Crystals that contain oxygen: calculated density, band gap and volume per atom

Calculations with PBEsol, run in Quantum ESPRESSO, gave the density, band gap and volume per atom of 9 crystals that contain oxygen, which are listed in the table. The mean atomic mass in the table was not a result of the calculations but followed from the formula of each crystal.

| crystal | structure | density (g/cm³) | mean atomic mass (u) | band gap (eV) | volume per atom (Å³) |
|---|---|---|---|---|---|
| YScAl2O6 | R32 | 4.9 | 28.4 | 4.130 | 9.7 |
| BaCO3 | P6_3/mmc | 4.7 | 39.5 | 3.908 | 13.9 |
| ZrHf2TiO8 | Cmmm | 7.2 | 52.0 | 2.620 | 12.0 |
| Mg4CdO5 | I4/mmm | 4.7 | 29.0 | 1.339 | 10.3 |
| Ba2NbAlO6 | P4/mmm | 6.4 | 49.1 | 0.338 | 12.8 |
| ReW2O9 | P-3m1 | 7.2 | 58.2 | 0.000 | 13.5 |
| HfNb2WO8 | Pmmm | 8.0 | 56.3 | 0.000 | 11.7 |
| BaHf3O6 | P4/mmm | 9.5 | 76.9 | 0.000 | 13.5 |
| MgHgO2 | P-4m2 | 7.4 | 64.2 | 0.000 | 14.5 |

A larger band gap tended to go with a lower mean atomic mass in this set. Comparing BaCO3 with Mg4CdO5 went against the tendency: the band gap of BaCO3 was larger (3.908 eV against 1.339 eV), yet its mean atomic mass was higher (39.5 u against 29.0 u).